## Calculated minimum optical phonon frequency, heat capacity at 300 K, formation energy and volume per atom for crystals with the cubic Laves structure

Below are calculated values of the minimum optical phonon frequency, heat capacity at 300 K, formation energy and volume per atom for 6 crystals with the cubic Laves structure. The method throughout was PBEsol, run in VASP 6.6.1.

<table>
<tr><th>crystal</th><th>min. optical phonon at Γ (cm⁻¹)</th><th>isobaric heat capacity at 300 K (J/(K·mol of atoms))</th><th>formation energy (eV/atom)</th><th>volume per atom (Å³)</th></tr>
<tr><td>YAl2</td><td>159.11</td><td>23.6</td><td>−0.551</td><td>19.8</td></tr>
<tr><td>CaAl2</td><td>183.69</td><td>23.9</td><td>−0.344</td><td>20.9</td></tr>
<tr><td>MgCu2</td><td>111.80</td><td>24.2</td><td>−0.136</td><td>13.9</td></tr>
<tr><td>NaAu2</td><td>59.82</td><td>25.1</td><td>−0.323</td><td>19.8</td></tr>
<tr><td>SrRh2</td><td>81.82</td><td>25.5</td><td>−0.197</td><td>18.5</td></tr>
<tr><td>RbBi2</td><td>46.75</td><td>26.3</td><td>−0.308</td><td>36.1</td></tr>
</table>

Heat capacity at 300 K runs from 23.6 J/(K·mol of atoms) for YAl2 up to 26.3 J/(K·mol of atoms) for RbBi2. On the whole, crystals with a higher heat capacity at 300 K have a lower minimum optical phonon frequency. The tendency is not without exceptions. CaAl2 goes against this: its heat capacity at 300 K is higher than that of YAl2 (23.9 J/(K·mol of atoms) against 23.6 J/(K·mol of atoms)), yet its minimum optical phonon frequency is higher (183.69 cm⁻¹ against 159.11 cm⁻¹).